Calculations with SevenNet-l3i5 in SevenNet gave the mean nearest-neighbour distance and shear modulus shown here. The table contains 10 crystals that contain iridium.

```json
[
  {"crystal": "AlIr7", "structure": "I4/mmm", "mean nearest-neighbour distance (Å)": 2.7130, "shear modulus (GPa)": 109.8},
  {"crystal": "NiPt2Ir2", "structure": "C2/m", "mean nearest-neighbour distance (Å)": 2.6283, "shear modulus (GPa)": 83.0},
  {"crystal": "CoIrSi", "structure": "P6_3/mmc", "mean nearest-neighbour distance (Å)": 2.4248, "shear modulus (GPa)": 70.2},
  {"crystal": "Co3IrSi4", "structure": "R3", "mean nearest-neighbour distance (Å)": 2.3554, "shear modulus (GPa)": 67.1},
  {"crystal": "Ta2IrW", "structure": "Heusler", "mean nearest-neighbour distance (Å)": 2.7827, "shear modulus (GPa)": 41.8},
  {"crystal": "PdIr3Si2Ge2", "structure": "Pm", "mean nearest-neighbour distance (Å)": 2.4663, "shear modulus (GPa)": 39.9},
  {"crystal": "Mn6CoIrN2", "structure": "Fm-3m", "mean nearest-neighbour distance (Å)": 2.0690, "shear modulus (GPa)": 34.6},
  {"crystal": "Sc2V2CuIr", "structure": "P4/mmm", "mean nearest-neighbour distance (Å)": 2.7102, "shear modulus (GPa)": 29.5},
  {"crystal": "Ir6GePb", "structure": "P-6m2", "mean nearest-neighbour distance (Å)": 2.7277, "shear modulus (GPa)": 17.4},
  {"crystal": "Cs4PtIrF12", "structure": "P-3m1", "mean nearest-neighbour distance (Å)": 2.2491, "shear modulus (GPa)": 5.4}
]
```

The largest value of the mean nearest-neighbour distance is 2.7827 Å, for Ta2IrW. The smallest is 2.0690 Å, for Mn6CoIrN2. The mean nearest-neighbour distance varies without a clear pattern when the crystals are compared by shear modulus.